Computed mean nearest-neighbour distance and surface energy for films with (110) faces that contain calcium

This brief covers 10 films with (110) faces that contain calcium. Their mean nearest-neighbour distance and surface energy, as listed in the table, were calculated with PET-OMat-S in UPET 0.3.1.

```
crystal          crystal structure    film  mean nearest-neighbour distance (Å)  surface energy (J/m²)
CaGa2C2(110)                  P2/m  10.2 Å                                 2.03                 -0.118
Cs2CaZnBr6(110)              Fm-3m  11.8 Å                                 2.83                  0.175
CaCrO4(110)               I4_1/amd  13.0 Å                                 1.78                  0.414
Ca2LiMg(110)               Heusler  11.2 Å                                 3.32                  0.425
Ca(110)                        fcc   9.8 Å                                 3.85                  0.467
Ca2ZnN2(110)                I4/mmm  10.0 Å                                 2.06                  0.559
CaTe(110)                rock salt   8.9 Å                                 3.08                  0.567
Ca3BN3(110)                 P4/mmm  10.1 Å                                 1.89                  0.572
CaMgGe(110)           half-Heusler   9.6 Å                                 2.84                  0.665
Ca2AuN(110)                   Cmcm   6.8 Å                                 2.41                  0.913
```

The surface energy ranges from -0.118 J/m² for CaGa2C2(110) to 0.913 J/m² for Ca2AuN(110). For these crystals, surface energy and mean nearest-neighbour distance vary largely independently of one another.

Of the crystals listed, 3 contain nitrogen. Their mean surface energy is 0.681 J/m², while that of the others is 0.371 J/m². CaTe(110) (surface energy 0.567 J/m², mean nearest-neighbour distance 3.08 Å) and Ca3BN3(110) (surface energy 0.572 J/m², mean nearest-neighbour distance 1.89 Å) are nearly matched in the first property and distinct in the second.